Calculations with PBEsol in VASP give the formation energy, volume per atom and density of states near the Fermi level of 12 crystals that contain cobalt, collected in the table below.

```
crystal      structure  formation energy (eV/atom)  volume per atom (Å³)  DOS within 0.2 eV of the Fermi level (states/eV per atom)
Al2CoNi           Pmma                       -0.64                  11.5                                                      0.556
CoPd2Si6        I4/mmm                       -0.40                  14.5                                                      0.221
CoPd2Si6         P-3m1                       -0.39                  14.6                                                      0.195
Co2AgPd2Si5       P4mm                       -0.27                  13.0                                                      0.515
Sc2V2CoCu       P4/mmm                        0.00                  14.9                                                      0.800
Mn3Co4Ni          Amm2                        0.02                  10.0                                                      1.630
Fe5Co2Ni2Pt     P4/mmm                        0.02                  11.5                                                      1.126
Fe2CoNi2           R3m                        0.03                  10.7                                                      1.141
Co3Ni3Pt           R3m                        0.05                  11.3                                                      1.266
CoIrRu            I4mm                        0.07                  12.6                                                      1.264
Co2NiPd         P4/mmm                        0.08                  11.5                                                      1.306
Co7Ru            Im-3m                        0.21                  11.1                                                      1.492
```

As a rule, the volume per atom falls as the density of states near the Fermi level rises in this table. Not every pair fits. With a density of states near the Fermi level of 1.306 states/eV per atom, Co2NiPd is ahead of Fe2CoNi2 at 1.141 states/eV per atom, but its volume per atom of 11.5 Å³ is larger than the 10.7 Å³ of Fe2CoNi2. Split the table in two. The 6 crystals that contain nickel average 11.1 Å³ in volume per atom, the remainder 13.4 Å³. Sc2V2CoCu tops the list for volume per atom with 14.9 Å³, while Mn3Co4Ni comes last with 10.0 Å³.

Whether all of these crystals can be made is a question such calculations do not answer, and a few exist only on paper.